### Computed distance to the site's neighbours and change in volume per atom for point defects in crystals that contain nickel

The table lists the distance to the site's neighbours and change in volume per atom of 18 point defects in crystals that contain nickel, calculated with PET-OMat-S in UPET 0.3.1.

```json
[
  {"crystal": "LaMgNi4", "crystal structure": "F-43m", "defect": "Li-doped, cell of 24 atoms", "mean distance to neighbours (Å)": 2.98, "change in volume (%)": -0.90},
  {"crystal": "ScNi2", "crystal structure": "cubic Laves", "defect": "Ca-doped, cell of 24 atoms", "mean distance to neighbours (Å)": 2.95, "change in volume (%)": 1.48},
  {"crystal": "NiPd5Te6", "crystal structure": "P-3m1", "defect": "5.56% Bi", "mean distance to neighbours (Å)": 2.87, "change in volume (%)": 0.29},
  {"crystal": "NiPd2PtSi4", "crystal structure": "P4mm", "defect": "6.25% Sb, −2.4% biaxial strain in the (001) plane", "mean distance to neighbours (Å)": 2.69, "change in volume (%)": 1.75},
  {"crystal": "Fe2Ni3Pt3", "crystal structure": "P4mm", "defect": "16.7% Au", "mean distance to neighbours (Å)": 2.68, "change in volume (%)": 3.66},
  {"crystal": "Zn3Ni3Au2", "crystal structure": "P-4m2", "defect": "12.5% Li", "mean distance to neighbours (Å)": 2.66, "change in volume (%)": -1.10},
  {"crystal": "CoNiSiGe", "crystal structure": "Pmn2_1", "defect": "12.5% Ga", "mean distance to neighbours (Å)": 2.64, "change in volume (%)": 2.16},
  {"crystal": "CoNiPd", "crystal structure": "P-3m1", "defect": "25% Zn", "mean distance to neighbours (Å)": 2.63, "change in volume (%)": 1.63},
  {"crystal": "CoNiPt", "crystal structure": "P3m1", "defect": "11.1% Cu", "mean distance to neighbours (Å)": 2.63, "change in volume (%)": 0.29},
  {"crystal": "Ni3PtSi3Ge", "crystal structure": "Pm", "defect": "16.7% Pd", "mean distance to neighbours (Å)": 2.62, "change in volume (%)": 3.00},
  {"crystal": "Co2NiIr", "crystal structure": "P3m1", "defect": "11.1% Li", "mean distance to neighbours (Å)": 2.60, "change in volume (%)": 0.10},
  {"crystal": "NiRhAs", "crystal structure": "P4/nmm", "defect": "12.5% Zn", "mean distance to neighbours (Å)": 2.54, "change in volume (%)": -0.27},
  {"crystal": "NiCu", "crystal structure": "P-6m2", "defect": "20% Fe", "mean distance to neighbours (Å)": 2.54, "change in volume (%)": 0.89},
  {"crystal": "AlNi3", "crystal structure": "Cu3Au type", "defect": "25% Ge", "mean distance to neighbours (Å)": 2.52, "change in volume (%)": 0.27},
  {"crystal": "MnNiP", "crystal structure": "P-62m", "defect": "16.7% Pt", "mean distance to neighbours (Å)": 2.38, "change in volume (%)": 4.64},
  {"crystal": "Ni3Pb2S2", "crystal structure": "R-3m", "defect": "Fe-doped, cell of 28 atoms", "mean distance to neighbours (Å)": 2.20, "change in volume (%)": 0.13},
  {"crystal": "TiNiO3", "crystal structure": "R-3", "defect": "25% Cu", "mean distance to neighbours (Å)": 2.12, "change in volume (%)": 0.26},
  {"crystal": "YNi4B", "crystal structure": "P6/mmm", "defect": "25% C", "mean distance to neighbours (Å)": 1.98, "change in volume (%)": -0.40}
]
```

The values of change in volume per atom scatter without a clear dependence on distance to the site's neighbours. Ni3PtSi3Ge with 16.7% Pd and Co2NiIr with 11.1% Li have nearly the same distance to the site's neighbours, 2.62 Å and 2.60 Å, but their change in volume per atom differs clearly, 3.00 % against 0.10 %. Li-doped LaMgNi4 has the largest distance to the site's neighbours (2.98 Å) and YNi4B with 25% C the smallest distance to the site's neighbours (1.98 Å).